This table covers 17 crystals of space group P2_1/m. Their band gap and mean nearest-neighbour distance were obtained from calculations with r2SCAN+D3(BJ) in GPAW.

```
crystal	band gap (eV)	mean nearest-neighbour distance (Å)
MoTe2	0.00	2.73
ReWS4	0.00	2.38
ReMoS4	0.00	2.38
PtWTe4	0.00	2.69
ReMoSe4	0.00	2.50
MoSe2	0.00	2.53
NbBiTe4	0.00	2.86
TiSe3	0.17	2.45
TiS3	0.52	2.25
Mo2SeS3	0.90	2.42
SnSeS	1.08	2.61
HfS3	1.46	2.33
ZrS3	1.46	2.34
SbAsS2I2	1.67	2.59
P4S5	2.48	2.12
PbH9C3I	3.58	1.31
SnH9C3I	4.31	1.29
```

The mean nearest-neighbour distance ranges from 1.29 Å for SnH9C3I to 2.86 Å for NbBiTe4. Where the mean nearest-neighbour distance is larger, the band gap is usually smaller. One departure from the trend concerns SnSeS and ReWS4. The mean nearest-neighbour distance is 2.61 Å for SnSeS and 2.38 Å for ReWS4, while the band gap is 1.08 eV and 0.00 eV respectively, so the band gap of SnSeS is larger. Another counterexample is SbAsS2I2, whose mean nearest-neighbour distance is larger than that of ReMoS4 (2.59 Å against 2.38 Å), while its band gap, at 1.67 eV, is larger than the 0.00 eV of ReMoS4. Replacing one element by the heavier members of its group does not change the mean nearest-neighbour distance in a single direction: TiS3 2.25 Å, ZrS3 2.34 Å, HfS3 2.33 Å.

The results say nothing about whether all of these crystals can be produced, and some are purely hypothetical.